Crystals of the WC type: elastic constant C33, lattice parameter a and transverse speed of sound

Set: 7 crystals of the WC type. Quantities: elastic constant C33, lattice parameter a and transverse speed of sound. Source: SevenNet-l3i5 calculations in SevenNet 0.13.0. Mean atomic mass is a property of the formula, not an output of the calculations.

| crystal | C33 (GPa) | a (Å) | mean atomic mass (u) | transverse speed of sound (km/s) |
|---|---|---|---|---|
| AgMo | 285.15 | 2.7829 | 101.9 | 1.9 |
| LiPd | 115.88 | 2.8058 | 56.7 | 2.0 |
| TiN | 943.43 | 2.8882 | 30.9 | 5.4 |
| MoN | 674.41 | 2.8851 | 55.0 | 3.4 |
| CoRh | 366.76 | 2.6502 | 80.9 | 2.6 |
| CuRh | 302.90 | 2.6886 | 83.2 | 2.4 |
| CoCu | 396.00 | 2.5023 | 61.2 | 2.8 |

A higher elastic constant C33 usually goes with a higher transverse speed of sound in this table. The trend fails for AgMo against LiPd. Elastic constant C33: 285.15 GPa and 115.88 GPa. Transverse speed of sound: 1.9 km/s and 2.0 km/s. The transverse speed of sound of AgMo is lower despite the higher elastic constant C33. The transverse speed of sound spans from 1.9 km/s for AgMo to 5.4 km/s for TiN.